### Band gap, electron affinity and ionisation energy across films with (110) faces

For 19 films with (110) faces we have calculated the band gap, electron affinity and ionisation energy with HSE06, and the runs were done in VASP. The results are tabulated below. The crystal structures had been relaxed beforehand with r2SCAN.

```
crystal	crystal structure	film	band gap (eV)	electron affinity (eV)	ionisation energy (eV)
Cs2PtH3F3(110)	Fmm2	6.2 Å	4.079	2.178	6.257
ThSiO4(110)	I4_1/amd	10.1 Å	5.812	2.266	8.078
Ca2AuBi(110)	Heusler	10.6 Å	0.403	2.947	3.349
ThPdSn(110)	half-Heusler	9.5 Å	0.447	3.204	3.651
LaVO4(110)	I4_1/amd	5.3 Å	4.885	3.269	8.154
CuBr(110)	zinc blende	10.1 Å	2.521	3.638	6.160
Ga2GeS(110)	I-42d	7.9 Å	1.612	3.661	5.273
GaSb(110)	zinc blende	11.0 Å	1.127	3.753	4.880
TiO2(110)	I4_1/amd	6.7 Å	3.721	3.787	7.508
AlSb(110)	zinc blende	10.9 Å	1.164	4.125	5.289
CdGeAs2(110)	I-42d	8.6 Å	1.240	4.150	5.389
InAs(110)	zinc blende	6.4 Å	1.085	4.210	5.295
GaN(110)	rock salt	13.4 Å	1.040	4.211	5.252
AlAs(110)	–	14 Å, As at the surface	1.542	4.247	5.788
AlP(110)	zinc blende	17.4 Å	1.893	4.283	6.176
V2Zn2O7(110)	C2/m	5.0 Å	3.981	4.816	8.797
HgS(110)	zinc blende	22.9 Å	0.852	5.217	6.069
GeO2(110)	rutile	15.6 Å	3.352	5.665	9.017
AuO(110)	P2_1/c	14.0 Å	0.491	6.328	6.819
```

For ionisation energy, the extremes are GeO2(110) at 9.017 eV and Ca2AuBi(110) at 3.349 eV, the former being the highest and the latter the lowest in the set. There is a general tendency in the table for a larger band gap to go with a higher ionisation energy, although it does not hold for every pair. It does not hold for Ga2GeS(110) against AuO(110): band gap 1.612 eV against 0.491 eV, but ionisation energy 5.273 eV against 6.819 eV, so the ionisation energy of Ga2GeS(110) is lower. Averaged over the 6 crystals that contain oxygen, the ionisation energy is 8.062 eV. For the remainder the average is 5.294 eV.